Results for crystals that contain oxygen: density, band gap and effective electron mass

We calculated the density, band gap and effective electron mass of 17 crystals that contain oxygen with mBEEF, running VASP, and the values are set out in the table below.

\begin{tabular}{lrrr}
\hline
crystal & density (g/cm³) & band gap (eV) & electron mass (mₑ) \\
\hline
SiO2 (P4\_12\_12) & 2.25 & 6.28 & 0.560 \\
MgHfAl2O6 (R3) & 6.08 & 6.12 & 1.080 \\
HfGeO4 (I4\_1/amd) & 7.59 & 5.08 & 0.477 \\
TiSiO4 (F-43m) & 1.92 & 4.64 & 3.479 \\
ZnSiO3 (R3c) & 5.58 & 4.55 & 0.334 \\
LaYAl2O6 (P4/mmm) & 6.03 & 3.86 & 0.596 \\
TaNbGa2O8 (P2) & 7.03 & 3.75 & 1.134 \\
BaSr2O3 (Cmcm) & 5.42 & 3.41 & 0.763 \\
Li4SnO4 (Cmcm) & 3.74 & 3.36 & 0.581 \\
KNaNb2O6 (R3m) & 4.42 & 3.26 & 1.193 \\
YAgO2 (R-3m) & 5.70 & 2.91 & 0.639 \\
TiO2 (I4\_1/amd) & 3.88 & 2.62 & 0.655 \\
SrCaTi2O6 (I-42m) & 4.55 & 2.59 & 0.813 \\
SrTiO3 (I4/mcm) & 5.07 & 2.35 & 0.640 \\
Al2CO (P-4m2) & 3.09 & 1.59 & 0.294 \\
Ca2NiPtO6 (P-3m1) & 5.77 & 1.43 & 1.277 \\
RuWO4 (I4\_1md) & 8.84 & 0.31 & 0.944 \\
\hline
\end{tabular}

Between the effective electron mass and the density, no clear relation could be made out for these crystals. The density ranged from 1.92 g/cm³ for TiSiO4 to 8.84 g/cm³ for RuWO4.